The workflow computed maximum atomic spin moments for 6 crystals that contain selenium. It used SCAN as the method and VASP as the program. The results are collected in the following table. Structure relaxation was done in a separate step with PBE+D3(BJ). The column for mean atomic mass does not come from the calculations. It is derived from the formula of each crystal.

\begin{tabular}{lrr}
\hline
crystal & mean atomic mass (u) & max. spin moment of an atom (μB) \\
\hline
TaReTeSe3 (P3m1) & 121.9 & 0.0 \\
TaReSe2S2 (P3m1) & 98.2 & 0.0 \\
ReWSe4 (P-6m2) & 114.3 & 0.8 \\
VWSe2S2 (P3m1) & 76.1 & 1.0 \\
VMoSe2S2 (P-6m2) & 61.5 & 1.1 \\
VTeSe (P3m1) & 85.8 & 1.3 \\
\hline
\end{tabular}

In this table, a larger maximum atomic spin moment tends to go with a lower mean atomic mass. The tendency has exceptions. ReWSe4 and TaReSe2S2 are an example of an exception. Although the maximum atomic spin moment of ReWSe4 is larger, at 0.8 μB against 0.0 μB, its mean atomic mass is higher, at 114.3 u against 98.2 u. The mean maximum atomic spin moment is 0.3 μB for the 3 crystals that contain rhenium and 1.1 μB for all others.